A table of formation energies for crystals of space group P2/m

Using GPAW 26.7.0 with PBE, we calculated the formation energies of 14 crystals of space group P2/m. The results are tabulated here. The formula alone determines the mean atomic mass listed in the table.

```
crystal	formation energy (eV/atom)	mean atomic mass (u)
CoNiRu2Si8	-0.333	45.4
NaNbCrS4	-0.988	42.3
Ba2Mg3Hf2Co2	0.143	91.4
Na5AgF6	-2.403	28.1
Hf3GeO8	-2.919	61.3
Ni2PdPt	0.004	104.7
Ti4Si3Ge	-0.505	43.5
Mg2ZnGeO4	-1.750	31.3
AlIn5Ni2	0.082	89.8
Al2InNi	-0.007	56.9
NbRu2WO8	-1.654	50.6
Rb2Cd8As3P3	-0.227	86.7
Si3GeO8	-2.276	23.7
NaCrTeS4	-0.515	47.3
```

- A higher mean atomic mass mostly goes with a higher formation energy, though not in every case.
- An exception is Hf3GeO8, whose mean atomic mass of 61.3 u exceeds that of NaNbCrS4 (42.3 u), yet whose formation energy (-2.919 eV/atom) is lower than that of NaNbCrS4 (-0.988 eV/atom).
- NbRu2WO8 and Ti4Si3Ge also deviate from this trend. Although NbRu2WO8 has the higher mean atomic mass (50.6 u against 43.5 u for Ti4Si3Ge), its formation energy is lower, at -1.654 eV/atom compared with -0.505 eV/atom.
- The highest formation energy in the table belongs to Ba2Mg3Hf2Co2 (0.143 eV/atom), the lowest to Hf3GeO8 (-2.919 eV/atom).

Whether each of these crystals can be synthesised is not settled by such calculations. Some of them exist only on paper.